# Mean nearest-neighbour distance and formation energy of crystals of space group I-42d

Listed below are the mean nearest-neighbour distance and formation energy of 13 crystals of space group I-42d. The values were calculated with UPET at the PET-OMat-S level.

<table>
<tr><th>crystal</th><th>mean nearest-neighbour distance (Å)</th><th>formation energy (eV/atom)</th></tr>
<tr><td>Lu2GeTe</td><td>2.795</td><td>-0.58</td></tr>
<tr><td>ZnSnSb2</td><td>2.729</td><td>-0.05</td></tr>
<tr><td>MgCdSe2</td><td>2.620</td><td>-0.94</td></tr>
<tr><td>Cd2SeS</td><td>2.604</td><td>-0.63</td></tr>
<tr><td>LiYS2</td><td>2.536</td><td>-1.68</td></tr>
<tr><td>MgSiAs2</td><td>2.449</td><td>-0.30</td></tr>
<tr><td>GaInP2</td><td>2.439</td><td>-0.32</td></tr>
<tr><td>AlCuSe2</td><td>2.430</td><td>-0.63</td></tr>
<tr><td>Ga2AsP</td><td>2.415</td><td>-0.37</td></tr>
<tr><td>ZnGeP2</td><td>2.362</td><td>-0.23</td></tr>
<tr><td>CrS2</td><td>2.182</td><td>-0.35</td></tr>
<tr><td>GaAlN2</td><td>1.920</td><td>-0.98</td></tr>
<tr><td>MgSiN2</td><td>1.850</td><td>-1.20</td></tr>
</table>

The mean nearest-neighbour distances are not ordered in any evident manner by the formation energies. The 3 crystals that contain phosphorus show a mean formation energy of -0.31 eV/atom, compared with -0.73 eV/atom for the remaining ones.